# Computed band gaps for crystals that contain aluminium

Here are 9 crystals that contain aluminium. We calculated their band gaps with HSE06, using VASP. One thing to know: the crystal structures came from an earlier relaxation with r2SCAN. The mean atomic mass is just the formula, worked out. No calculation needed.

| crystal | structure | band gap (eV) | mean atomic mass (u) |
|---|---|---|---|
| AlIn2Sb2As | I-4m2 | 0.72 | 95.8 |
| Al4PN3 | Pm-3m | 1.63 | 22.6 |
| AlGaNi2 | Heusler | 0.00 | 53.5 |
| AlAs | zinc blende | 2.12 | 51.0 |
| NbAlO4 | I-4m2 | 3.06 | 30.6 |
| AlN | zinc blende | 4.58 | 20.5 |
| Al2GaIn5Sb2P6 | Fmm2 | 1.06 | 70.4 |
| AlP | zinc blende | 2.30 | 29.0 |
| SrAl2SnO6 | R32 | 2.10 | 35.6 |

The band gap runs from 0.00 eV for AlGaNi2 up to 4.58 eV for AlN. The band gap and the mean atomic mass mostly pull in opposite directions. The crystals with the larger band gap tend to have the lower mean atomic mass. Here's an exception. The band gap of AlAs, 2.12 eV, is larger than the 1.63 eV of Al4PN3. Even so, the mean atomic mass of AlAs is higher: 51.0 u, where Al4PN3 has 22.6 u. Look at AlN 4.58 eV, AlP 2.30 eV, AlAs 2.12 eV. One element walking down its group. The band gap keeps going down.